The table below lists the electron affinity, ionisation energy and minimum direct gap of 10 films with (110) faces. All values were calculated with PBEsol using GPAW. All calculations were performed on structures that had been relaxed with PBE beforehand.

| crystal | crystal structure | film | electron affinity (eV) | ionisation energy (eV) | minimum direct gap (eV) |
|---|---|---|---|---|---|
| HfC(110) | zinc blende | 3.6 Å | 3.18 | 3.821 | 0.716 |
| Si(110) | Ia-3 | 7.1 Å, H-capped | 3.60 | 4.674 | 1.074 |
| CaHF(110) | half-Heusler | 9.7 Å | 0.77 | 4.811 | 4.346 |
| InAs(110) | zinc blende | 10.9 Å | 4.35 | 4.889 | 0.542 |
| SiC(110) | zinc blende | 9.2 Å, H-capped | 3.16 | 5.072 | 1.911 |
| KCl(110) | CsCl type | 13.6 Å | 1.38 | 5.585 | 4.209 |
| AgIO4(110) | I-42m | 14.7 Å | 6.40 | 6.734 | 0.635 |
| Li2BrCl(110) | P4/mmm | 10.7 Å | 1.38 | 6.753 | 5.438 |
| CsRbPtCl6(110) | F-43m | 14.7 Å | 4.99 | 6.785 | 1.810 |
| GeO2(110) | rutile | 6.3 Å | 6.37 | 7.981 | 1.614 |

Among the crystals listed, Li2BrCl(110) has the largest minimum direct gap, at 5.438 eV, whereas the smallest minimum direct gap, 0.542 eV, belongs to InAs(110). A tendency is seen for the minimum direct gap to decrease as the electron affinity increases: crystals with a larger electron affinity mostly show a smaller minimum direct gap. The tendency does not hold for CsRbPtCl6(110) and HfC(110). Here CsRbPtCl6(110) has the larger electron affinity (4.99 eV, against 3.18 eV for HfC(110)), but its minimum direct gap, 1.810 eV, is larger than the 0.716 eV found for HfC(110). A further exception is provided by GeO2(110) and InAs(110). The larger electron affinity is found for GeO2(110) (6.37 eV against 4.35 eV), yet its minimum direct gap of 1.614 eV is larger than the 0.542 eV obtained for InAs(110). Of the crystals listed, 3 contain chlorine. Their mean minimum direct gap is 3.819 eV, against 1.548 eV for the others.